# Calculated values: minimum optical phonon frequency, basal-plane Drude plasma energy, bulk modulus and basal-plane product of resistivity and mean free path of crystals of space group P-62m

The following 6 crystals of space group P-62m are shown with minimum optical phonon frequency, basal-plane Drude plasma energy, bulk modulus and basal-plane product of resistivity and mean free path. The calculations used PBEsol and were run in VASP 6.6.1.

\begin{tabular}{lrrrr}
\hline
crystal & min. optical phonon at Γ (cm⁻¹) & basal-plane Drude plasma energy (eV) & bulk modulus (GPa) & basal-plane product of resistivity and mean free path (×10⁻¹⁶ Ω m²) \\
\hline
Rh5Mo & 157 & 4.682 & 302.2 & 10.10 \\
Pt5Mo & 78 & 4.355 & 298.2 & 8.06 \\
Pd5Mo & 111 & 3.116 & 230.3 & 12.52 \\
InPd5 & 86 & 4.904 & 183.3 & 8.71 \\
AlAu5 & 57 & 6.847 & 166.9 & 11.71 \\
InAg5 & 70 & 7.077 & 109.4 & 11.94 \\
\hline
\end{tabular}

Of these crystals, Rh5Mo has the highest minimum optical phonon frequency, at 157 cm⁻¹. AlAu5 has the lowest minimum optical phonon frequency, at 57 cm⁻¹. In general, the higher the minimum optical phonon frequency, the higher the bulk modulus.

Compare Pd5Mo and Pt5Mo. The minimum optical phonon frequency is higher for Pd5Mo (111 cm⁻¹) than for Pt5Mo (78 cm⁻¹). The bulk modulus is lower for Pd5Mo (230.3 GPa) than for Pt5Mo (298.2 GPa). The table can be split by whether the crystals contain molybdenum. The 3 that do have a mean minimum optical phonon frequency of 115 cm⁻¹. The others have a mean of 71 cm⁻¹.